Below are the elastic constant C33 and elastic constant C12 for 7 crystals of space group I-4m2. All values come from SevenNet-l3i5 calculations that I ran in SevenNet 0.13.0.

```
crystal,C33 (GPa),C12 (GPa)
AlGa2Sb3,48.22,15
AlGa2As3,88.66,31
AlGa2P3,113.23,33
AlGa2N3,245.83,50
HfSi2SnO8,418.46,60
GdFeCoGe2,169.15,79
Ta2Mo2CN,284.31,118
```

In general, a higher elastic constant C33 goes with a higher elastic constant C12 in this set, with some exceptions. An example against the trend: AlGa2N3 has a higher elastic constant C33 than GdFeCoGe2, 245.83 GPa compared with 169.15 GPa, and still a lower elastic constant C12, 50 GPa compared with 79 GPa. Taking only the 4 crystals that contain gallium, I get a mean elastic constant C12 of 32 GPa, compared with 86 GPa for all other entries.